# Computed data for crystals that contain chlorine: formation energy and band gap

We calculated the formation energy and band gap of 6 crystals that contain chlorine with PBEsol in GPAW 26.7.0. The table collects the results.

| crystal | structure | formation energy (eV/atom) | band gap (eV) |
|---|---|---|---|
| K2AuAsCl6 | Fm-3m | −1.10 | 0.0 |
| Cu2AuCl3 | Cmc2_1 | −0.28 | 0.3 |
| K2GaAgCl6 | Fm-3m | −1.37 | 0.6 |
| Rb2ScAgCl6 | P4/mmm | −1.80 | 1.7 |
| Cs3BiCl6 | Fm-3m | −1.65 | 3.8 |
| Ba4ICl3F4 | I4mm | −3.21 | 4.6 |

Where the formation energy is higher, the band gap is mostly smaller. One exception is Cu2AuCl3, whose formation energy (−0.28 eV/atom) is higher than that of K2AuAsCl6 (−1.10 eV/atom) while its band gap (0.3 eV) is larger than that of K2AuAsCl6 (0.0 eV).